In the table, 16 films that contain oxygen are listed together with their mean nearest-neighbour distance and surface energy, obtained from rigid-ion Morse calculations performed in LAMMPS 22 Jul 2025.

```
crystal	crystal structure	film	mean nearest-neighbour distance (Å)	surface energy (J/m²)
SiGeO4(010)	Cmmm	12.3 Å	1.7778	1.9
Al2O3(11-20)	R-3c	9.6 Å	1.7823	3.0
TiSiO4(010)	Cmmm	15.9 Å	1.8116	1.7
ZnGeO3(11-20)	R-3	7.6 Å	1.8265	1.9
MgGeO3(11-20)	R-3	9.9 Å	1.8430	1.9
GeSnO4(001)	P2_1/c	7.6 Å	1.8642	1.9
LiAlO2(11-20)	R-3m	14.0 Å	1.8948	2.6
CaAl2O4(010)	P2_1/m	3.8 Å	1.9116	1.5
ZnSnO3(0001)	R-3	14.3 Å	1.9971	0.9
SrCaTi2O6(100)	I-42m	10.9 Å	2.0026	1.6
Mg4NiO5(100)	C2/m	12.8 Å	2.0225	2.9
ZrO2(001)	Pnma	14.5 Å	2.0414	0.9
Mg3Zn2O5(010)	Immm	4.2 Å	2.0969	1.1
Mg4ZnO5(010)	Immm	8.4 Å	2.1041	1.1
Sr2TiO4(100)	I4/mmm	9.7 Å	2.1119	1.1
CaO(001)	rock salt	4.8 Å	2.3875	0.8
```

The smallest mean nearest-neighbour distance was calculated for SiGeO4(010), 1.7778 Å, whereas CaO(001) reaches the largest mean nearest-neighbour distance in the set, 2.3875 Å. In general, the surface energy is lower where the mean nearest-neighbour distance is larger. This does not hold for Mg4NiO5(100) compared with TiSiO4(010). With a larger mean nearest-neighbour distance, 2.0225 Å versus 1.8116 Å, Mg4NiO5(100) nonetheless has a higher surface energy, 2.9 J/m² versus 1.7 J/m². Mg4NiO5(100) and ZrO2(001) have nearly the same mean nearest-neighbour distance (2.0225 Å and 2.0414 Å) but clearly different surface energies (2.9 J/m² and 0.9 J/m²).